The table lists the elastic constant C12, density and mean nearest-neighbour distance of 9 crystals that contain iron, calculated with SevenNet-0 in SevenNet 0.13.0. The column of mean atomic mass is obtained directly from the composition.

```
crystal      structure  mean atomic mass (u)  C12 (GPa)  density (g/cm³)  mean nearest-neighbour distance (Å)
FePt2Ir        Heusler                   160      281.4             18.1                                 2.67
Fe2NiPt           P3m1                    91      233.1             12.3                                 2.49
FeNi3Si2         P-3m1                    48      192.7              7.4                                 2.34
Fe13Si3          Pm-3m                    51      162.1              7.5                                 2.44
VFe2Sn         Heusler                    70      143.1              8.7                                 2.59
Fe4SbP            P4mm                    63      106.3              7.8                                 2.34
Fe3Co2Ni         P-3m1                    57       79.7              8.2                                 2.46
FeNiTe2          P-3m1                    92       74.7              8.4                                 2.62
VFeBi     half-Heusler                   105       73.2              9.9                                 2.58
```

The density does not follow the elastic constant C12 in any consistent way here. Of the crystals listed, FePt2Ir has the highest elastic constant C12 (281.4 GPa) and VFeBi the lowest (73.2 GPa).